## Fermi velocity and density for a set of crystals that contain tungsten

We report the Fermi velocity and density of 10 crystals that contain tungsten. The values were obtained from PBE calculations in SIESTA.

| crystal | structure | mean Fermi velocity (×10⁵ m/s) | density (g/cm³) |
|---|---|---|---|
| NbWMo | Fmm2 | 7.56 | 12.387 |
| ReW | CsCl type | 6.19 | 19.596 |
| TaNbW2 | Cmm2 | 5.61 | 15.571 |
| TiWGe | R3m | 2.90 | 10.284 |
| AgW | CsCl type | 3.75 | 14.542 |
| WMo | CsCl type | 6.24 | 14.511 |
| W2Mo | Fmmm | 7.24 | 15.925 |
| IrW | CsCl type | 4.35 | 19.929 |
| WMo | Cmme | 7.22 | 14.473 |
| TiTaW2 | Cmm2 | 3.45 | 14.706 |

No consistent trend connects the density with the Fermi velocity in this table. Of all crystals listed, NbWMo has the highest Fermi velocity (7.56 ×10⁵ m/s), while TiWGe has the lowest Fermi velocity (2.90 ×10⁵ m/s). The mean Fermi velocity is 7.06 ×10⁵ m/s among the 4 crystals that contain molybdenum and 4.38 ×10⁵ m/s among the others.